# Calculated mean nearest-neighbour distance, formation energy and band gap for crystals that contain sulfur

The table below gives the mean nearest-neighbour distance, formation energy and band gap of 15 crystals that contain sulfur, calculated with optB86b-vdW in VASP.

| crystal | structure | mean nearest-neighbour distance (Å) | formation energy (eV/atom) | band gap (eV) |
|---|---|---|---|---|
| Bi4Te4SeS | P2/m | 3.0461 | −0.32 | 0.2 |
| InS | NiAs type | 2.8351 | −0.51 | 0.0 |
| HgGeS | P3m1 | 2.7910 | −0.23 | 0.4 |
| In3TlS4 | I-42m | 2.7135 | −0.40 | 0.0 |
| Sn4TeSeS2 | Pm | 2.7133 | −0.48 | 0.4 |
| HgS | wurtzite | 2.5745 | −0.18 | 0.0 |
| WSnS4 | P-3m1 | 2.5089 | −0.52 | 0.0 |
| Zr3TiS8 | R-3m | 2.4968 | −1.65 | 0.0 |
| Zn3GeTeSe2S | Pm | 2.4663 | −0.47 | 0.7 |
| MgZn3TeSe2S | Pm | 2.4641 | −0.74 | 0.6 |
| AlGa2Ag3S6 | P31m | 2.4212 | −0.60 | 1.0 |
| Zn2AlAgSe2S2 | Fmm2 | 2.3618 | −0.75 | 1.4 |
| ZnS | wurtzite | 2.3408 | −0.91 | 2.1 |
| BeS | wurtzite | 2.1067 | −1.24 | 3.7 |
| BeS | P-3m1 | 2.0912 | −1.11 | 3.6 |

As a rule, the formation energy is higher where the mean nearest-neighbour distance is larger, though the trend is not strict. One exception is InS. Its mean nearest-neighbour distance of 2.8351 Å is larger than the 2.5745 Å of HgS, but its formation energy, −0.51 eV/atom, is lower than that of HgS, −0.18 eV/atom.